Lattice parameter a, formation energy and density of crystals of space group I4/mmm that contain arsenic

For 9 crystals of space group I4/mmm that contain arsenic, the lattice parameter a, formation energy and density were calculated with SevenNet-0. The calculations were run in SevenNet 0.13.0, and the results are collected in the table.

```
crystal,a (Å),formation energy (eV/atom),density (g/cm³)
BaNi2As2,4.117,-0.685,6.590
BaCu2As2,4.292,-0.535,6.587
SrNi2As2,4.177,-0.679,6.545
CaNi2As2,4.067,-0.685,6.118
Ca2Eu2As2O,4.610,-1.760,5.426
ScAl2InAs4,5.511,-0.445,5.149
ScAl2GaAs4,5.385,-0.475,4.972
YScAl2As4,5.556,-0.763,4.731
Sr4As2O,4.895,-1.626,4.371
```

Among the listed crystals, the lattice parameter a is largest for YScAl2As4, at 5.556 Å, and smallest for CaNi2As2, at 4.067 Å. A tendency can be seen for the lattice parameter a to be smaller in crystals whose density is higher.

This does not hold for every pair. BaCu2As2 has a higher density than CaNi2As2 (6.587 g/cm³ against 6.118 g/cm³), but a larger lattice parameter a (4.292 Å against 4.067 Å). No steady trend in lattice parameter a is found down the group in the series CaNi2As2 4.067 Å, SrNi2As2 4.177 Å, BaNi2As2 4.117 Å. Averaged over the 3 crystals that contain scandium, the lattice parameter a is 5.484 Å. For the remaining crystals, the average is 4.360 Å.